Calculated lattice parameter a and elastic constant C11 for crystals of the CsCl type

Below are lattice parameter a and elastic constant C11 for 10 crystals of the CsCl type. All numbers come from PET-OMAD-S calculations run in UPET 0.3.1.

| crystal | a (Å) | C11 (GPa) |
|---|---|---|
| LaMg | 3.9167 | 32.8 |
| LaCd | 3.8726 | 38.1 |
| YIn | 3.7051 | 68.6 |
| YCd | 3.6891 | 72.8 |
| MgSc | 3.5623 | 56.0 |
| ScCd | 3.4840 | 85.0 |
| MgAg | 3.2804 | 80.3 |
| CdPd | 3.2108 | 112.1 |
| NbMo | 3.1940 | 320.1 |
| ScNi | 3.1208 | 160.4 |

Of all entries, NbMo has the highest elastic constant C11 (320.1 GPa) and LaMg the lowest (32.8 GPa). Crystals with a higher elastic constant C11 mostly have a smaller lattice parameter a, though not in every case. YIn and MgSc go against this: YIn has the higher elastic constant C11 (68.6 GPa against 56.0 GPa), yet its lattice parameter a is larger, 3.7051 Å against 3.5623 Å. Series with one element replaced by the next heavier one in its group: ScCd 85.0 GPa, YCd 72.8 GPa, LaCd 38.1 GPa. The elastic constant C11 decreases at each step.